Below are 7 crystals that contain calcium. For each one the table gives the volume per atom and density of states near the Fermi level, as calculated with vdW-DF-cx in SIESTA 5.4.2.

```
crystal              volume per atom (Å³)  DOS within 0.2 eV of the Fermi level (states/eV per atom)
CaRh2P2 (I4/mmm)                    15.67                                                      0.574
CaSi2 (I4_1/amd)                    20.48                                                      0.267
CaIr2 (cubic Laves)                 17.66                                                      0.993
CaLi4MgSn2 (R-3m)                   19.88                                                      0.132
CaNi2 (cubic Laves)                 14.66                                                      0.874
CaAl2 (cubic Laves)                 21.11                                                      0.456
CaPd2 (cubic Laves)                 18.36                                                      0.539
```

In most cases, the crystals with a larger volume per atom show a lower density of states near the Fermi level. Exceptions exist. For CaAl2, the volume per atom is 21.11 Å³ and the density of states near the Fermi level 0.456 states/eV per atom, for CaLi4MgSn2 they are 19.88 Å³ and 0.132 states/eV per atom, so the volume per atom of CaAl2 is larger while its density of states near the Fermi level is higher. The largest volume per atom in the table belongs to CaAl2 (21.11 Å³). The smallest volume per atom belongs to CaNi2 (14.66 Å³).